Listed are 11 point defects in crystals that contain germanium with their change in volume per atom, density of states near the Fermi level and distance to the site's neighbours, as calculated in the unnamed code with r2SCAN.

| crystal | crystal structure | defect | change in volume (%) | DOS within 0.4 eV of the Fermi level (states/eV per atom) | mean distance to neighbours (Å) |
|---|---|---|---|---|---|
| Si3Ge2SnC2 | P3m1 | B-doped, cell of 32 atoms | 0.298 | 0.08 | 1.983 |
| IrGe4 | P3_121 | Pt-doped, cell of 30 atoms | 0.374 | 0.20 | 2.607 |
| Cu2GeS3 | Imm2 | Si-doped, cell of 30 atoms | −0.889 | 0.11 | 2.174 |
| TiSiGe | Fdd2 | 25% Zr | 4.358 | 0.33 | 2.810 |
| Ge3C | C2/m | 8.33% Sb | 4.370 | 0.14 | 2.208 |
| SiGe6C | P3m1 | B-doped, cell of 32 atoms | −3.555 | 0.09 | 2.104 |
| Si7Ge4C | Cm | 8.33% Ga | −0.120 | 0.10 | 2.360 |
| Ge2Sn | P3m1 | B-doped, cell of 24 atoms | −3.806 | 0.12 | 2.219 |
| V3Ge | Pm-3n | 8.33% Mo | 1.083 | 1.10 | 2.772 |
| Si4GeC2 | R3m | As-doped, cell of 42 atoms | 0.373 | 0.17 | 2.313 |
| WSiGe | Cm | 20% Sb | 3.759 | 0.19 | 2.740 |

On the whole, a larger distance to the site's neighbours went with a higher density of states near the Fermi level in this table. Si7Ge4C with 8.33% Ga and Ge3C with 8.33% Sb did not fit the tendency. Si7Ge4C with 8.33% Ga had the larger distance to the site's neighbours, 2.360 Å against 2.208 Å, and still the lower density of states near the Fermi level, 0.10 states/eV per atom against 0.14 states/eV per atom. Of the crystals listed, 5 contain carbon. Their mean distance to the site's neighbours was 2.194 Å, that of the others 2.554 Å.